Mean nearest-neighbour distance and surface energy in films with (10-10) faces

The mean nearest-neighbour distance and surface energy shown here were calculated for 10 films with (10-10) faces with SevenNet 0.13.0 at the SevenNet-0 level.

```
crystal        crystal structure    film  mean nearest-neighbour distance (Å)  surface energy (J/m²)
CoCu(10-10)            NiAs type   8.5 Å                                 2.43                   1.59
FePd(10-10)                 R-3m   3.9 Å                                 2.51                   1.69
GaAs(10-10)             wurtzite  13.8 Å                                 2.46                   0.48
ZrAlNi(10-10)              P-62m  17.9 Å                                 2.57                   1.71
PtPb(10-10)            NiAs type   3.7 Å                                 2.82                   0.55
Al3Cu(10-10)               P-3m1   4.8 Å                                 2.50                   0.75
WN(10-10)               wurtzite  10.0 Å                                 1.99                   1.17
Nb2AlC(10-10)           P6_3/mmc  10.8 Å                                 2.33                   2.65
NiPd(10-10)                P-3m1   4.7 Å                                 2.44                   1.23
FeNi(10-10)                 R-3m   5.0 Å                                 2.47                   2.24
```

Compared crystal by crystal, mean nearest-neighbour distance and surface energy follow no recognizable pattern.